The following table gives the calculated electron affinity, band gap and ionisation energy for each of 16 films that contain aluminium. All values were obtained with PBE0@PBE in GPAW. The structures on which these results rest had been relaxed with PBEsol beforehand.

| crystal | crystal structure | film | electron affinity (eV) | band gap (eV) | ionisation energy (eV) |
|---|---|---|---|---|---|
| AlInP2(11-20) | R3m | 6.0 Å | 4.4 | 1.876 | 6.241 |
| AlInS3(11-20) | R3c | 6.3 Å | 4.2 | 2.948 | 7.165 |
| Al7Sb2As5(110) | – | 14 Å, Sb at the surface | 4.0 | 1.491 | 5.450 |
| Al2Ga5In3N10(11-20) | – | 8 Å, Al at the surface | 3.9 | 2.854 | 6.730 |
| Al2GaP2N(100) | Imm2 | 7.2 Å | 3.9 | 2.240 | 6.110 |
| Al4AsP3(010) | Cm | 7.8 Å | 3.8 | 2.670 | 6.469 |
| InAlN2(110) | I-42d | 5.0 Å | 3.8 | 2.509 | 6.290 |
| AlIn2SbP2(010) | Imm2 | 10.6 Å | 3.7 | 1.631 | 5.324 |
| AlInAs2(11-20) | R3m | 12.5 Å | 3.5 | 2.275 | 5.812 |
| AlInO3(10-10) | P6_3/mmc | 11.3 Å | 3.5 | 3.679 | 7.214 |
| Al2AsP(11-20) | R3m | 3.9 Å | 3.1 | 3.506 | 6.650 |
| AlIn2Sb3(11-20) | P3m1 | 4.5 Å | 3.1 | 2.409 | 5.542 |
| Al2Ga5N7(110) | – | 11 Å, Al at the surface | 3.1 | 3.654 | 6.773 |
| GaAlN2(100) | P-4m2 | 7.9 Å | 3.0 | 3.841 | 6.859 |
| Al2O3(11-20) | R-3c | 7.2 Å | 2.9 | 5.752 | 8.667 |
| Al4N3F3(100) | C2 | 16.2 Å | 2.4 | 3.717 | 6.119 |

The band gap and the electron affinity tend to move in opposite directions: where the band gap is larger, the electron affinity is mostly smaller. The tendency does not hold in every case. Compare AlInS3(11-20) and AlIn2SbP2(010): the former has the larger band gap (2.948 eV against 1.631 eV), but its electron affinity is larger (4.2 eV against 3.7 eV). The mean electron affinity is 3.8 eV among the 8 crystals that contain indium and 3.3 eV among the rest. The band gap hardly distinguishes AlInO3(10-10) (3.679 eV) from Al4N3F3(100) (3.717 eV). The electron affinity, however, does: 3.5 eV for AlInO3(10-10), 2.4 eV for Al4N3F3(100).